The following table covers 8 point defects in crystals that contain vanadium and gives their substitution energy and distance to the site's neighbours as calculated with r2SCAN in the unnamed plane-wave code.

```
crystal	crystal structure	defect	substitution energy (eV)	mean distance to neighbours (Å)
VAl3	I4/mmm	Si-doped, cell of 36 atoms	0.36	2.7145
Ti3VSi2Ge2	Pmmm	Al-doped, cell of 32 atoms	-0.05	2.7354
VWN2	Imm2	Ni-doped, cell of 32 atoms	2.55	2.2271
TaV4Mo	F-43m	Fe-doped, cell of 24 atoms	0.14	2.4329
Sr3V2O8	R-3m	Ta-doped, cell of 26 atoms	-0.33	1.8356
VSiC2	P3m1	Ga-doped, cell of 32 atoms	1.39	2.0133
LaVO4	P2_1/c	Hf-doped, cell of 24 atoms	1.18	1.9770
VRh	P4/mmm	Mn-doped, cell of 32 atoms	0.76	2.5984
```

We see no clear trend linking the substitution energy to the distance to the site's neighbours in these data. Ni-doped VWN2 has the highest substitution energy in the table, at 2.55 eV, and Ta-doped Sr3V2O8 the lowest, at -0.33 eV.